Calculated maximum atomic spin moments of crystals of space group R3 that contain oxygen

For 19 crystals of space group R3 that contain oxygen, the maximum atomic spin moments were calculated with PBE using Quantum ESPRESSO. The results are given in the table below. The mean atomic mass was not calculated but followed directly from the formula of each crystal.

```
crystal     max. spin moment of an atom (μB)  mean atomic mass (u)
LiNiP3O9                                1.62                  21.6
MgTi2CoO6                               2.44                  27.5
FeNi2PO6                                1.44                  30.0
Ti2MnNiO6                               3.84                  30.5
SrScMnFeO6                              3.57                  33.9
FeNi2AsO6                               1.45                  34.4
TiV2RuO6                                1.39                  34.7
FeNi2SbO6                               1.49                  39.1
FeNi2TeO6                               3.53                  39.7
SrMnFeSbO6                              3.63                  41.6
ScTi2BiO6                               0.66                  44.6
TiMn2BiO6                               3.90                  46.3
Sc2RuBiO6                               0.60                  49.6
ScRu2BiO6                               0.59                  55.2
MnBiO3                                  3.80                  62.4
GaFeBi2O6                               3.65                  64.0
FeRuBi2O6                               3.52                  67.1
InFeBi2O6                               3.67                  68.5
LaRuBi2O6                               0.59                  75.4
```

Moving down the group gave a continuous increase in the maximum atomic spin moment (FeNi2PO6 1.44 μB, FeNi2AsO6 1.45 μB, FeNi2SbO6 1.49 μB). Within this table, the maximum atomic spin moment could not be predicted from the mean atomic mass. Grouping the crystals showed that the 5 that contain manganese had an average maximum atomic spin moment of 3.75 μB, while the remaining ones had an average of 1.90 μB.